# Longitudinal speed of sound, volume per atom and Young's modulus for crystals of three elements

Below are longitudinal speed of sound, volume per atom and Young's modulus of 14 crystals of three elements, all computed with PET-OMAD-S in UPET.

```
crystal	structure	longitudinal speed of sound (km/s)	volume per atom (Å³)	Young's modulus (GPa)
YHf2B6	R-3m	7.151	10.4	440.87
TaMo2B6	R-3m	7.497	8.8	432.34
Hf6CN3	Pm	4.972	13.8	275.42
Al3Co2Ir	P-3m1	6.065	12.1	258.35
Ti2TaSi6	C222	7.059	14.0	258.17
LiPd2Si	Heusler	4.937	12.6	96.15
NaLiS	P4/nmm	5.916	17.2	61.75
Ca2PI	R-3m	4.227	28.5	52.42
ZnGa2Te4	I-4	3.241	29.5	51.18
AlGaBi2	P-4m2	3.172	31.9	50.63
LiInS2	I-42d	4.132	22.4	40.98
GaCd3Pt2	Pn-3m	3.256	20.4	33.10
KNaH2	P4/mmm	4.818	18.3	31.02
Na3PSe3	P2_13	3.218	24.3	26.77
```

By and large, the crystals with the higher longitudinal speed of sound are those with the smaller volume per atom. Compare Ti2TaSi6 with LiPd2Si. With 7.059 km/s, Ti2TaSi6 has the higher longitudinal speed of sound (against 4.937 km/s), yet its volume per atom of 14.0 Å³ is larger than the 12.6 Å³ of LiPd2Si.

The highest longitudinal speed of sound belongs to TaMo2B6 (7.497 km/s), the lowest to AlGaBi2 (3.172 km/s). The 3 entries that contain gallium average 3.223 km/s in longitudinal speed of sound, against 5.454 km/s for all other entries.